### Computed outward shift of the neighbours, maximum shift of a host atom and defect formation energy of point defects in crystals that contain antimony

The following table gives the outward shift of the neighbours, maximum shift of a host atom and defect formation energy for 8 point defects in crystals that contain antimony. These values come from PET-MAD-S 1.6+D3(BJ) calculations carried out in UPET.

| crystal | crystal structure | defect | mean outward shift of neighbours (Å) | max. shift of a host atom (Å) | defect formation energy (eV) |
|---|---|---|---|---|---|
| Bi3Sb3Te8Se | Cm | Se-on-Te antisite (site 1 of 8), cell of 30 atoms | −0.038 | 0.06 | −0.15 |
| BiSb3Te5Se | R3m | Se-on-Te antisite (site 4 of 5), cell of 30 atoms | −0.064 | 0.06 | −0.08 |
| Bi2Sb2Te3Se3 | R3m | Sb-on-Bi antisite (next to 3 Se and 3 Te), cell of 30 atoms | −0.034 | 0.07 | 0.33 |
| BiSbSe3 | R3m | Bi-on-Sb antisite, −0.5% biaxial strain in the (0001) plane, cell of 35 atoms | 0.050 | 0.10 | −0.44 |
| BiSbTe3 | R3m | Sb vacancy, cell of 34 atoms | −0.009 | 0.16 | 1.33 |
| GaAlSb2 | Pm | Sb-on-Ga antisite (site 2 of 3), cell of 24 atoms | 0.207 | 0.23 | 1.68 |
| Sb2SeSI2 | P2_1/m | Se vacancy, cell of 23 atoms | −0.186 | 0.58 | 1.51 |
| Bi2Sb4Te9 | Cm | Bi vacancy (site 2 of 2), cell of 29 atoms | 0.019 | 0.64 | 1.92 |

Crystals with a larger maximum shift of a host atom tend to have a higher defect formation energy as well. The trend does not hold for the Bi-on-Sb antisite in BiSbSe3 and the Se-on-Te antisite in BiSb3Te5Se. Although the maximum shift of a host atom of the Bi-on-Sb antisite in BiSbSe3 is larger (0.10 Å compared with 0.06 Å), its defect formation energy is lower, at −0.44 eV against −0.08 eV. The mean defect formation energy is 0.23 eV among the 5 crystals that contain selenium and 1.64 eV among the rest.

Energies are given for neutral defects, with the pure elements as the source and sink of exchanged atoms.